The density, lattice parameter a and elastic constant C12 of crystals of the Cu3Au type

We consider here 10 crystals of the Cu3Au type, whose density, lattice parameter a and elastic constant C12 were computed with PBEsol in VASP and are listed in the table that follows.

| crystal | density (g/cm³) | a (Å) | C12 (GPa) |
|---|---|---|---|
| CoCu3 | 9.3 | 3.545 | 159.53 |
| Mn3Ge | 8.5 | 3.593 | 202.45 |
| GaFe3 | 8.5 | 3.598 | 173.85 |
| NbFe3 | 9.1 | 3.623 | 203.16 |
| LaGe3 | 7.1 | 4.378 | 54.20 |
| Mg3Bi | 4.9 | 4.563 | 37.02 |
| LaSn3 | 7.8 | 4.731 | 48.59 |
| LaPb3 | 10.9 | 4.881 | 44.66 |
| La3Pb | 8.4 | 4.987 | 34.80 |
| La3Mg | 5.8 | 5.024 | 23.30 |

The lattice parameter a and the elastic constant C12 broadly move in opposite directions: where the one is larger, the other is usually lower. Compare NbFe3 with CoCu3: the lattice parameter a is larger for NbFe3 (3.623 Å, against 3.545 Å), whereas the elastic constant C12 is higher (203.16 GPa, against 159.53 GPa). The extremes of elastic constant C12 are found in NbFe3 (203.16 GPa) and La3Mg (23.30 GPa). A steady fall in elastic constant C12 is seen in the series LaGe3 54.20 GPa, LaSn3 48.59 GPa, LaPb3 44.66 GPa, where only one element changes, moving down its group.